Log entry, point defects in crystals that contain molybdenum: maximum gap near the Fermi level and change in volume per atom

This table holds the maximum gap near the Fermi level and change in volume per atom for 10 point defects in crystals that contain molybdenum. None of it is measured: the numbers were computed with r2SCAN+D3(BJ), using the unnamed code.

| crystal | crystal structure | defect | max. gap near the Fermi level (eV) | change in volume (%) |
|---|---|---|---|---|
| Mo2Te3Se | P3m1 | Br-doped, cell of 24 atoms | 0.54 | 0.8 |
| WMoTe2Se2 | P3m1 | Nb-doped, cell of 24 atoms | 0.25 | 0.5 |
| MoS2 | R3m | 3.12% As | 0.85 | -0.4 |
| MoTeS | R3m | 14.3% As | 0.36 | -0.6 |
| W2Mo3Se7S3 | Cm | As-doped, cell of 30 atoms | 0.84 | -0.7 |
| MoSe2 | P6_3/mmc | C-doped, cell of 24 atoms | 0.39 | -0.9 |
| WMoSe2S2 | Cm | P-doped, cell of 36 atoms | 0.75 | -0.9 |
| W2Mo2TeSe7 | Cm | As-doped, cell of 48 atoms | 0.91 | -1.0 |
| Mo4TeSe4S3 | Pm | P-doped, cell of 24 atoms | 0.33 | -1.4 |
| MoTe4Br | P-1 | P-doped, cell of 24 atoms | 0.83 | -2.0 |

The change in volume per atom ranges from -2.0 % for P-doped MoTe4Br up to 0.8 % for Br-doped Mo2Te3Se. Do not look for a trend between the change in volume per atom and the maximum gap near the Fermi level here, because the table does not show one.